The table below gives the formation energy and density of states near the Fermi level for 11 crystals of space group Imm2. All values were obtained from r2SCAN calculations carried out in GPAW.

```
crystal	formation energy (eV/atom)	DOS within 0.2 eV of the Fermi level (states/eV per atom)
BiSbTe2Se	-0.02	0.60
TiVWN3	-0.99	0.58
TaNb3N4	-1.34	0.06
GeSnC	0.61	0.30
Ti2VMoN2	-1.02	0.65
Nb2CN	-0.84	0.50
TiTaN2	-1.43	0.66
InAu2Sb3	-0.03	0.42
TaVN2	-1.30	0.07
Si4GeC	0.18	0.02
HfTaNbC3	-0.88	0.28
```

Of all entries, the formation energy is highest for GeSnC, at 0.61 eV/atom, and lowest for TiTaN2, at −1.43 eV/atom. Within this set, the formation energy and the density of states near the Fermi level show no clear relation to each other. The mean formation energy is −1.15 eV/atom among the 6 crystals that contain nitrogen and −0.03 eV/atom among the remaining ones.